Crystals of space group P4/mmm and their computed elastic constant C33 and elastic constant C13

Below are elastic constant C33 and elastic constant C13 of 11 crystals of space group P4/mmm. They come from PET-MAD-S 1.6 calculations run in UPET 0.3.1. The formula of each crystal fixes its mean atomic mass. The calculations play no part in it.

\begin{tabular}{lrrr}
\hline
crystal & C33 (GPa) & C13 (GPa) & mean atomic mass (u) \\
\hline
TaNbRu6 & 290.2 & 216.1 & 110.0 \\
Ta6PtRh & 237.3 & 153.4 & 173.0 \\
GaPb2SbO6 & 253.0 & 104.2 & 70.2 \\
TiMo3 & 251.4 & 100.1 & 83.9 \\
Ti2RuMo & 311.2 & 94.2 & 73.2 \\
CdHgS2 & 108.9 & 58.0 & 94.3 \\
NaAgF2 & 102.8 & 40.4 & 42.2 \\
CsRbCl2 & 40.4 & 6.4 & 72.3 \\
YH2F & 233.7 & 6.4 & 27.5 \\
CsSrBrCl2 & 46.9 & 5.1 & 74.3 \\
Li4BN2Cl & 0.3 & 0.0 & 12.8 \\
\hline
\end{tabular}

Sorting by the elastic constant C13 roughly sorts the crystals by the elastic constant C33 as well, in the same direction. The tendency does not hold for Ta6PtRh and Ti2RuMo. Ta6PtRh has a higher elastic constant C13 (153.4 GPa vs. 94.2 GPa). Its elastic constant C33 is nonetheless lower (237.3 GPa vs. 311.2 GPa).

Of all entries, Ti2RuMo has the highest elastic constant C33 (311.2 GPa). Li4BN2Cl has the lowest (0.3 GPa). Averaged over the 3 crystals that contain chlorine, the elastic constant C33 is 29.2 GPa. The remaining crystals give 223.6 GPa.